## A table of formation energy, volume per atom and density for crystals that contain lead

We calculated the formation energy, volume per atom and density of 15 crystals that contain lead with PBEsol. The calculations used GPAW. The table gives the results.

```json
[
  {"crystal": "Si7Pb5", "structure": "P3m1", "formation energy (eV/atom)": 0.4077, "volume per atom (Å³)": 27.241, "density (g/cm³)": 6.3},
  {"crystal": "Si3Sn6Pb", "structure": "Cm", "formation energy (eV/atom)": 0.1351, "volume per atom (Å³)": 30.158, "density (g/cm³)": 5.5},
  {"crystal": "Si3Ge6Sn2Pb", "structure": "Cm", "formation energy (eV/atom)": 0.1119, "volume per atom (Å³)": 25.110, "density (g/cm³)": 5.3},
  {"crystal": "ScNbPb4", "structure": "I422", "formation energy (eV/atom)": -0.0167, "volume per atom (Å³)": 25.060, "density (g/cm³)": 10.7},
  {"crystal": "Zr4AlPb", "structure": "P-6m2", "formation energy (eV/atom)": -0.3299, "volume per atom (Å³)": 21.010, "density (g/cm³)": 7.9},
  {"crystal": "SnPb5Se6", "structure": "C2/m", "formation energy (eV/atom)": -0.5132, "volume per atom (Å³)": 27.867, "density (g/cm³)": 8.1},
  {"crystal": "Pb6SeS5", "structure": "P2/m", "formation energy (eV/atom)": -0.5494, "volume per atom (Å³)": 26.032, "density (g/cm³)": 7.9},
  {"crystal": "MgSnPbSe3", "structure": "P3m1", "formation energy (eV/atom)": -0.7042, "volume per atom (Å³)": 25.081, "density (g/cm³)": 6.5},
  {"crystal": "TlPbBr3", "structure": "I4/mcm", "formation energy (eV/atom)": -0.9305, "volume per atom (Å³)": 36.500, "density (g/cm³)": 5.9},
  {"crystal": "Pb2BiAsO6", "structure": "P4/mmm", "formation energy (eV/atom)": -0.9749, "volume per atom (Å³)": 14.247, "density (g/cm³)": 9.3},
  {"crystal": "FeSnPb2O6", "structure": "P4/mmm", "formation energy (eV/atom)": -1.2750, "volume per atom (Å³)": 12.438, "density (g/cm³)": 9.1},
  {"crystal": "CaSn2PbO6", "structure": "Pmm2", "formation energy (eV/atom)": -1.8286, "volume per atom (Å³)": 13.418, "density (g/cm³)": 7.2},
  {"crystal": "Al2SnPbO6", "structure": "R3", "formation energy (eV/atom)": -2.1381, "volume per atom (Å³)": 10.938, "density (g/cm³)": 7.2},
  {"crystal": "Zr2SnPbO6", "structure": "P4/mmm", "formation energy (eV/atom)": -2.4420, "volume per atom (Å³)": 14.061, "density (g/cm³)": 7.1},
  {"crystal": "Sr2ZrPbO6", "structure": "Fm-3m", "formation energy (eV/atom)": -2.5323, "volume per atom (Å³)": 14.462, "density (g/cm³)": 6.5}
]
```

The formation energy ranges from -2.5323 eV/atom for Sr2ZrPbO6 to 0.4077 eV/atom for Si7Pb5. The volume per atom largely follows the formation energy. Crystals with a higher formation energy mostly show a larger volume per atom. Compare Si3Ge6Sn2Pb with TlPbBr3. The formation energy of Si3Ge6Sn2Pb is higher, at 0.1119 eV/atom against -0.9305 eV/atom. But its volume per atom is smaller, at 25.110 Å³ against 36.500 Å³. For the 6 crystals that contain oxygen, the formation energy averages -1.8652 eV/atom. The remaining crystals average -0.2655 eV/atom.